Point defects in crystals that contain aluminium compared by change in volume per atom and distance to the site's neighbours

Below you'll find change in volume per atom and distance to the site's neighbours for 15 point defects in crystals that contain aluminium. These are calculated values (MACE-MPA-0, run in MACE).

\begin{tabular}{lrrrr}
\hline
crystal & crystal structure & defect & change in volume (\%) & mean distance to neighbours (Å) \\
\hline
LiAlH4 & Cmm2 & 12.5\% O, +0.75\% biaxial strain in the (110) plane & -9.23 & 1.79 \\
Zr5Al2C3 & R-3m & 6.67\% Ta & -1.44 & 2.31 \\
AlB2Sb2As & P3m1 & Se-doped, cell of 24 atoms & -1.42 & 2.30 \\
Nb4AlC3 & P6\_3/mmc & 25\% Si & -0.78 & 2.92 \\
AlGaSbAs & Pmm2 & Si-doped, cell of 32 atoms & -0.16 & 2.44 \\
Be2AlGaIr4 & R-3m & Ge-doped, cell of 32 atoms & 0.17 & 2.52 \\
Al3Cu2Ru & Pmma & Ga-doped, cell of 24 atoms & 0.19 & 2.76 \\
Nb3Al & Pm-3n & 12.5\% Mg & 0.85 & 2.97 \\
Al5GaP6 & C222 & Se-doped, cell of 24 atoms & 0.89 & 2.54 \\
AlInP2 & P-4m2 & Pb-doped, cell of 32 atoms & 0.93 & 2.68 \\
AlNiCu & P3m1 & Pt-doped, cell of 27 atoms & 1.74 & 2.65 \\
ScAl3O6 & R3 & 16.7\% N & 2.47 & 1.99 \\
Al5InP6 & C222 & Te-doped, cell of 24 atoms & 2.54 & 2.72 \\
Mn2AlB2 & Cmmm & 10\% Mo & 2.73 & 2.25 \\
GaAlN2 & P3m1 & 25\% Pb & 6.34 & 2.27 \\
\hline
\end{tabular}

The largest change in volume per atom here belongs to GaAlN2 with 25% Pb, at 6.34 %. The smallest change in volume per atom belongs to LiAlH4 with 12.5% O, at -9.23 %. The change in volume per atom and the distance to the site's neighbours don't appear to be related in any obvious way here.